**Mean nearest-neighbour distance and density of crystals that contain selenium**

Below are 8 crystals that contain selenium. For each one the table gives the mean nearest-neighbour distance and density, as calculated with PET-MAD-S 1.6 in UPET.

| crystal | structure | mean nearest-neighbour distance (Å) | density (g/cm³) |
|---|---|---|---|
| MgSe | P6_3mc | 2.5775 | 3.2 |
| Pb6TeSe2S3 | C2/m | 2.9343 | 7.7 |
| Cd4TeSe3 | P3m1 | 2.6780 | 5.6 |
| Cu3Se2 | P-42_1m | 2.4337 | 6.7 |
| PbSe | wurtzite | 2.9927 | 6.6 |
| ZnCu2SnSe2S2 | P-4 | 2.3597 | 5.2 |
| BaSe | rock salt | 3.3182 | 4.9 |
| Cd2SeS | Cm | 2.5721 | 5.2 |

Of all entries, BaSe has the largest mean nearest-neighbour distance at 3.3182 Å, and ZnCu2SnSe2S2 has the smallest mean nearest-neighbour distance at 2.3597 Å. Knowing the density of a crystal in this set tells you little about its mean nearest-neighbour distance. Despite nearly matching density (6.7 g/cm³ for Cu3Se2, 6.6 g/cm³ for PbSe), the two differ clearly in mean nearest-neighbour distance, with 2.4337 Å and 2.9927 Å.